Band gaps of crystals that contain indium from calculation

We calculate the band gaps of 12 crystals that contain indium with r2SCAN, using VASP 6.6.1, and collect the results in the table below. The crystal structures were relaxed with PBEsol before these calculations. You do not need a calculation for the mean atomic mass, since the formula already gives it.

| crystal | mean atomic mass (u) | band gap (eV) |
|---|---|---|
| AlGa2InSb4 (Pmm2) | 96.0 | 0.61 |
| Al2In2Se3S3 (C2) | 61.7 | 1.39 |
| In3Ag3Bi2N2 (P4mm) | 111.4 | 0.00 |
| MgIn2O4 (spinel) | 45.4 | 2.58 |
| AlIn5P6 (P-4m2) | 65.6 | 1.45 |
| Al2InAs3 (P3m1) | 65.6 | 1.39 |
| ScGa2InO6 (R3) | 39.5 | 3.51 |
| LiTaNbInN4 (I-4m2) | 56.5 | 0.00 |
| InBi (CsCl type) | 161.9 | 0.00 |
| In2SbAs (Cm) | 106.6 | 0.00 |
| YScIn2N4 (R3m) | 52.4 | 1.55 |
| InAuO2 (P6_3/mmc) | 85.9 | 0.28 |

- If you average the band gap over the 3 crystals that contain oxygen, you get 2.12 eV. For the remaining crystals you get 0.71 eV.
- The mean atomic mass and the band gap mostly move in opposite directions: where the mean atomic mass is higher, the band gap is usually smaller.
- Compare AlGa2InSb4 and LiTaNbInN4: the mean atomic mass is 96.0 u for AlGa2InSb4 and 56.5 u for LiTaNbInN4, while the band gap is 0.61 eV and 0.00 eV. So AlGa2InSb4 has the higher mean atomic mass but a larger band gap.